Using VASP 6.6.1 and PBE, the volume per atom and formation energy were calculated for 9 crystals of space group Pnma, as listed in the table below.

```
crystal	volume per atom (Å³)	formation energy (eV/atom)
TaCoC2	10.0	0.17
Ba2Si	39.1	-0.31
BaMnSb	28.6	-0.34
MnRhSi	13.8	-0.57
ScVSi	16.6	-0.58
TaFeSi	13.4	-0.62
TaS	15.9	-0.69
Sr2WO5	14.2	-2.72
YScO3	12.5	-3.56
```

The highest formation energy belongs to TaCoC2, and the lowest to YScO3. The formation energy does not follow the volume per atom in any clear way here.